## Volume per atom and density for a set of crystals of three elements

This table gives the volume per atom and density of 17 crystals of three elements. The figures were calculated, using MACE-MPA-0+D3(BJ) within MACE.

| crystal | volume per atom (Å³) | density (g/cm³) |
|---|---|---|
| AlIn3Sb4 (P3m1) | 33.19 | 5.368 |
| Cd2TeSe (P3m1) | 32.00 | 5.597 |
| Rb2PdBr6 (Fm-3m) | 31.04 | 4.498 |
| MgSiSb2 (Pna2_1) | 29.91 | 4.107 |
| In2AsP (Pmn2_1) | 27.21 | 5.120 |
| InBiSe3 (R3m) | 26.68 | 6.980 |
| In2SeS (P-1) | 24.93 | 5.673 |
| AlAgSe2 (I-42d) | 24.30 | 5.001 |
| Ga4AsP3 (Amm2) | 20.86 | 4.444 |
| GaAlP2 (P3m1) | 20.35 | 3.237 |
| Sb2S2O (P4/nmm) | 19.75 | 5.442 |
| MgSn7O8 (I4mm) | 17.91 | 5.697 |
| BSbN2 (R3) | 15.27 | 4.365 |
| MgCdO2 (P-4m2) | 14.09 | 4.972 |
| Zn5Hg3O8 (Pm) | 14.07 | 7.796 |
| ZrHfO4 (Cmmm) | 12.86 | 7.182 |
| Mg3CdO4 (Pm-3m) | 10.65 | 4.859 |

Knowing the density of a crystal here tells us little about its volume per atom. To obtain the density, divide the mean atomic mass (in u) by the volume per atom (in Å³) and multiply by 1.6605. The answer is then in g/cm³.

If we separate out the 6 crystals that contain oxygen, their mean volume per atom comes to 14.89 Å³, compared with 25.98 Å³ for the rest. The largest volume per atom in the table belongs to AlIn3Sb4, at 33.19 Å³, and the smallest to Mg3CdO4, at 10.65 Å³. With densities of 4.498 g/cm³ and 4.444 g/cm³, Rb2PdBr6 and Ga4AsP3 are close in this respect, yet the volume per atom is 31.04 Å³ for the one and 20.86 Å³ for the other.